**Outward shift of the neighbours, maximum gap near the Fermi level, defect formation energy and maximum shift of a host atom calculated for nitrogen vacancies in crystals that contain nitrogen**

The following table reports calculated outward shift of the neighbours, maximum gap near the Fermi level, defect formation energy and maximum shift of a host atom for 18 nitrogen vacancies in crystals that contain nitrogen, obtained with PBE in VASP.

\begin{tabular}{lrrrrrr}
\hline
crystal & crystal structure & defect & mean outward shift of neighbours (Å) & max. gap near the Fermi level (eV) & defect formation energy (eV) & max. shift of a host atom (Å) \\
\hline
Si3Ge3N8 & P-6 & N vacancy (next to 3 Si), cell of 27 atoms & -0.070 & 2.0 & 5.41 & 0.074 \\
ZnIn6GeN8 & P3m1 & N vacancy (site 3 of 4), cell of 31 atoms & -0.017 & 0.4 & 0.69 & 0.247 \\
Sc6GaIn2N9 & P-31m & N vacancy (site 1 of 3), cell of 35 atoms & 0.054 & 0.7 & 2.04 & 0.221 \\
GaAlN2 & P3m1 & N vacancy (site 4 of 6), cell of 47 atoms & -0.068 & 1.8 & 3.29 & 0.078 \\
ScInN2 & Pmmn & N vacancy (next to 4 In and 2 Sc), cell of 31 atoms & -0.003 & 1.1 & 2.03 & 0.125 \\
LiZnN & half-Heusler & N vacancy, cell of 47 atoms & 0.050 & 1.3 & 2.51 & 0.115 \\
Hf3N4 & I-43d & N vacancy, cell of 27 atoms & 0.004 & 0.7 & 3.19 & 0.112 \\
Sc4AlN5 & R-3m & N vacancy (site 2 of 3), cell of 39 atoms & 0.061 & 0.2 & 3.51 & 0.062 \\
Al2GaIn3N6 & P3m1 & N vacancy (next to 1 Ga and 3 In), cell of 35 atoms & -0.061 & 0.4 & 1.21 & 0.210 \\
Al3GaIn2N6 & P3m1 & N vacancy (site 6 of 6), cell of 35 atoms & -0.081 & 0.9 & 1.13 & 0.167 \\
Sc3AlInN5 & R3m & N vacancy (site 5 of 5), cell of 29 atoms & 0.104 & 0.5 & 3.23 & 0.134 \\
Sc5InN6 & C2/m & N vacancy (next to 6 Sc), cell of 23 atoms & 0.071 & 0.4 & 3.69 & 0.078 \\
GaAl3N4 & Pmc2\_1 & N vacancy (site 1 of 4), cell of 31 atoms & -0.038 & 2.2 & 5.03 & 0.130 \\
Al2GaN3 & P3m1 & N vacancy (site 5 of 6), cell of 47 atoms & -0.027 & 2.3 & 5.57 & 0.074 \\
YScAlN3 & Pm & N vacancy (site 3 of 6), cell of 23 atoms & 0.084 & 0.3 & 3.14 & 0.123 \\
Sc3InN4 & Fmmm & N vacancy (site 1 of 3), cell of 31 atoms & 0.048 & 0.6 & 2.06 & 0.142 \\
Y3Sc2AlN6 & P3m1 & N vacancy (site 1 of 6), cell of 35 atoms & 0.134 & 0.5 & 2.47 & 0.204 \\
AlGaIn2N4 & Pm & N vacancy (next to 1 Ga and 3 In), cell of 31 atoms & -0.080 & 1.5 & 1.54 & 0.196 \\
\hline
\end{tabular}

With a defect formation energy of 5.57 eV, the N vacancy in Al2GaN3 stands at the upper end of the range, while the N vacancy in ZnIn6GeN8, at 0.69 eV, marks the lower end. A higher defect formation energy is, for most of the crystals, accompanied by a smaller maximum shift of a host atom. Comparing the N vacancy in Sc6GaIn2N9 and the N vacancy in Al3GaIn2N6 shows a deviation from this behaviour, since the N vacancy in Sc6GaIn2N9 combines a higher defect formation energy (2.04 eV against 1.13 eV) with a maximum shift of a host atom that is larger (0.221 Å against 0.167 Å).